Computed volume per atom and density for crystals of space group Cm that contain selenium

The table holds 14 crystals of space group Cm that contain selenium. It lists their volume per atom and density. SevenNet was used to compute these with SevenNet-0. Calculations of this kind do not show whether all of these crystals can be made. Some exist only on paper.

```
crystal,volume per atom (Å³),density (g/cm³)
Mg6Te3SeS2,28.9,3.22
Mg4TeSe3,28.7,3.34
Mg5PbSe3S3,26.8,3.41
Zn5CdSe3S3,22.9,4.67
ZnCd2Se2S,26.5,5.02
ZnGaAgSe3,25.2,5.28
Zn2Cd2TeSe3,28.1,5.32
Sn2Sb2Se5,29.8,5.43
Cd4Te3Se,34.8,5.44
MgSn4Te2Se3,28.8,5.72
Ge2SnTe2Se,28.8,5.75
Ge3SnTe3Se,28.6,5.79
Ag2HgSiSe3O,24.4,5.92
MgSn3PbTe2Se3,29.2,6.14
```

The volume per atom does not follow the density in any clear way here. Density equals mean atomic mass over volume per atom. For mass in u and volume in Å³, the factor 1.6605 converts the ratio to g/cm³. Split the table by whether the crystals contain sulfur. The 4 that do have a mean density of 4.08 g/cm³. The rest have 5.41 g/cm³.